# Calculated work function and density of states near the Fermi level of sheets that contain selenium

Using CP2K, the work function and density of states near the Fermi level of 11 sheets that contain selenium were calculated with optB88-vdW. The results are tabulated below. The calculations were performed on structures relaxed in advance with PBE+D3(BJ).

| crystal | form | work function (eV) | DOS within 0.2 eV of the Fermi level (states/eV per atom) |
|---|---|---|---|
| Ta2PdSe6 | 2 layers | 5.15 | 0.1 |
| YNbSe4 | single layer | 5.96 | 0.2 |
| Ta2PdSe5 | 2 layers | 5.19 | 0.2 |
| Zr3TaSe8 | single layer | 5.29 | 0.3 |
| ZrHfTaSe6 | single layer | 5.12 | 0.3 |
| ReWSe4 | single layer | 4.46 | 0.4 |
| HfTaSe4 | single layer | 4.95 | 0.4 |
| ReMoSe4 | 2 layers | 4.25 | 0.4 |
| TaMoSe4 | single layer | 5.55 | 0.6 |
| TaSe2 | 3 layers | 5.61 | 0.8 |
| NbSe2 | 2 layers | 5.79 | 0.9 |

The work function and the density of states near the Fermi level do not appear to be related in any clear way here. The work function ranges from 4.25 eV for ReMoSe4 to 5.96 eV for YNbSe4.